**Films with (110) faces that contain nitrogen with their calculated mean nearest-neighbour distance and surface energy**

The mean nearest-neighbour distance and surface energy of 7 films with (110) faces that contain nitrogen are collected here. Each value is the result of a calculation with PET-OMat-S in UPET 0.3.1.

| crystal | crystal structure | film | mean nearest-neighbour distance (Å) | surface energy (J/m²) |
|---|---|---|---|---|
| Ti2SnBrN3(110) | P4/mmm | 10.8 Å | 2.146 | −0.298 |
| YSc2In2N5(110) | I4mm | 7.0 Å | 2.251 | 0.829 |
| Sc4InN5(110) | I4/mmm | 9.1 Å | 2.205 | 1.012 |
| Ge2N2O(110) | Cmc2_1 | 9.8 Å | 1.791 | 1.306 |
| Sc4GaN5(110) | C2/m | 5.9 Å | 2.006 | 2.317 |
| NbVN2(110) | Cmc2_1 | 7.9 Å | 2.072 | 2.647 |
| BN(110) | zinc blende | 12.8 Å | 1.535 | 2.793 |

- In most pairs of crystals, the one with the larger mean nearest-neighbour distance has the lower surface energy.
- Not every crystal fits. NbVN2(110) has the larger mean nearest-neighbour distance (2.072 Å, against 1.791 Å for Ge2N2O(110)) but the higher surface energy (2.647 J/m², against 1.306 J/m²).
- Among these crystals, BN(110) has the highest surface energy (2.793 J/m²) and Ti2SnBrN3(110) the lowest surface energy (−0.298 J/m²).